Below you'll find the density, volume per atom and formation energy of 12 crystals that contain tellurium. Everything was calculated in MACE 0.3.16 at the MACE-MPA-0 level. The mean atomic mass is fixed by the formula alone and isn't an output of the calculations.

\begin{tabular}{lrrrrr}
\hline
crystal & structure & density (g/cm³) & mean atomic mass (u) & volume per atom (Å³) & formation energy (eV/atom) \\
\hline
Zr4TeS3O4 & R3 & 5.55 & 54 & 16.261 & -2.394 \\
MgCr4Te8 & R-3m & 5.82 & 96 & 27.488 & -0.296 \\
V2Te3 & R-3 & 6.43 & 97 & 25.037 & -0.330 \\
CsCrAs2Te7 & C2 & 4.56 & 112 & 40.691 & -0.157 \\
AgSbTe2 & P4/mmm & 6.95 & 121 & 28.944 & -0.070 \\
NaBiTe2 & P4/mmm & 6.27 & 122 & 32.250 & -0.456 \\
HgZnTe2 & P3m1 & 6.51 & 130 & 33.245 & -0.323 \\
PtSn3Te8 & P-3m1 & 7.30 & 131 & 29.818 & -0.216 \\
Cd3Hg2Te5 & R3m & 6.19 & 138 & 36.898 & -0.371 \\
CdPb3Te4 & Imma & 7.62 & 156 & 33.889 & -0.390 \\
Pb5Te4Se & R-3m & 7.86 & 163 & 34.332 & -0.456 \\
HgPb4Te5 & C2/m & 8.09 & 167 & 34.236 & -0.336 \\
\hline
\end{tabular}

There's a general trend here: the higher the mean atomic mass, the larger the volume per atom, more or less. One exception is PtSn3Te8 against CsCrAs2Te7: PtSn3Te8 has the higher mean atomic mass (131 u versus 112 u), but its volume per atom is smaller, 29.818 Å³ versus 40.691 Å³. HgPb4Te5 and Cd3Hg2Te5 don't follow it either: HgPb4Te5 has the higher mean atomic mass, 167 u to 138 u for Cd3Hg2Te5, but a volume per atom of 34.236 Å³, which is smaller than the 36.898 Å³ of Cd3Hg2Te5.